### Table of change in volume per atom and distance to the site's neighbours for point defects in crystals that contain aluminium

Here we list change in volume per atom and distance to the site's neighbours for 9 point defects in crystals that contain aluminium. The calculations used PET-OMat-S and were run in UPET.

| crystal | crystal structure | defect | change in volume (%) | mean distance to neighbours (Å) |
|---|---|---|---|---|
| AlSb | wurtzite | Ge-doped, cell of 36 atoms | 0.29 | 2.7315 |
| MnAl | P4/mmm | 5% Ga | -0.03 | 2.6662 |
| AlIn2Sb2As | P3m1 | 5.56% Si | -0.86 | 2.6405 |
| Al4Ga3AsP6 | R3m | Pb-doped, cell of 42 atoms | 1.68 | 2.6404 |
| AlP | NiAs type | 6.25% Si | 0.65 | 2.5925 |
| Al2GaInP4 | P3m1 | 25% Si | 3.12 | 2.5136 |
| AlIn4P5 | R3m | 25% Zn | -4.62 | 2.4335 |
| AlGa7N8 | P3m1 | 3.57% Mg | 0.41 | 2.0330 |
| AlN | zinc blende | 6.25% Co | 0.54 | 1.9613 |

Knowing the distance to the site's neighbours of a crystal here does not help predict its change in volume per atom. Among these crystals, the change in volume per atom of Al2GaInP4 with 25% Si is largest, at 3.12 %. The change in volume per atom of AlIn4P5 with 25% Zn is smallest, at -4.62 %. Mean change in volume per atom: 1.74 % for the 3 crystals that contain gallium, -0.67 % for the others.